Computed mean nearest-neighbour distance, formation energy and density for crystals of two elements

For each of 18 crystals of two elements, the table shows the mean nearest-neighbour distance, formation energy and density. These are calculated values (MACE-MPA-0, MACE).

```
crystal             mean nearest-neighbour distance (Å)  formation energy (eV/atom)  density (g/cm³)
Mn3N2 (I4/mmm)                                     1.94                      −0.283            6.779
Cr2C (CdI2 type)                                   1.95                      −0.092            6.595
Ga3O4 (Fd-3m)                                      2.04                      −1.786            5.730
CuSe (rock salt)                                   2.58                      −0.064            6.914
CdTe (P3_121)                                      2.90                      −0.388            6.194
Ni2Cu (I4/mmm)                                     2.48                       0.021            8.878
SrSi2 (P4_132)                                     2.68                      −0.362            3.420
SbO2 (fluorite)                                    2.30                      −1.217            6.842
PdO (wurtzite)                                     2.08                      −0.134            8.079
TiNi (R-3m)                                        2.59                      −0.127            6.466
TaV2 (cubic Laves)                                 2.67                      −0.127           10.341
Ni3Mo (Pmmn)                                       2.55                      −0.100            9.428
GaAs (zinc blende)                                 2.49                      −0.351            5.083
Al5Ni (R-3c)                                       2.72                      −0.103            3.635
AuO2 (Fd-3m)                                       2.13                       0.087            7.789
PtPb4 (Ccce)                                       2.93                      −0.127           11.880
GaIr3 (Cu3Au type)                                 2.74                      −0.082           18.351
Pb4As (I4/mmm)                                     3.25                       0.050           10.087
```

Of all entries, Pb4As has the largest mean nearest-neighbour distance (3.25 Å) and Mn3N2 the smallest mean nearest-neighbour distance (1.94 Å). In this set, the mean nearest-neighbour distance and the density seem to vary independently of each other. TaV2 and Al5Ni are almost level in mean nearest-neighbour distance, at 2.67 Å and 2.72 Å. In density they are well apart, at 10.341 g/cm³ and 3.635 g/cm³.